This entry collects minimum optical phonon frequency, elastic constant C12 and elastic constant C33 of 14 crystals of space group R-3m, each obtained with PBEsol in VASP.

```
crystal    min. optical phonon at Γ (cm⁻¹)  C12 (GPa)  C33 (GPa)
K4CdBi2                                 20          7         28
Rb4HgP2                                 39         10         38
K4CdAs2                                 37          9         38
Sr2AsBr                                 67         19         41
Bi                                      66         30         43
Na7AgO4                                −85         30         47
LiPt2S3                                 75         45         54
Li3In2                                  98         16         82
KYO2                                   107         56        145
Mg2ZnCdS4                               71         57        149
RbYO2                                   76         54        155
Ga4C3                                   96        108        259
AuIrS2                                  79         79        342
MgZrN2                                 169        100        348
```

A higher elastic constant C12 generally goes with a higher elastic constant C33 across these crystals. Compare Bi with Li3In2: the elastic constant C12 is 30 GPa against 16 GPa, while the elastic constant C33 is 43 GPa against 82 GPa, so the elastic constant C33 of Bi is lower despite its higher elastic constant C12. MgZrN2 has the highest elastic constant C33 in the table (348 GPa), and K4CdBi2 has the lowest elastic constant C33 (28 GPa).

Where the phonon table shows a negative frequency, the frequency is imaginary. This indicates that the crystal is not stable in the listed structure.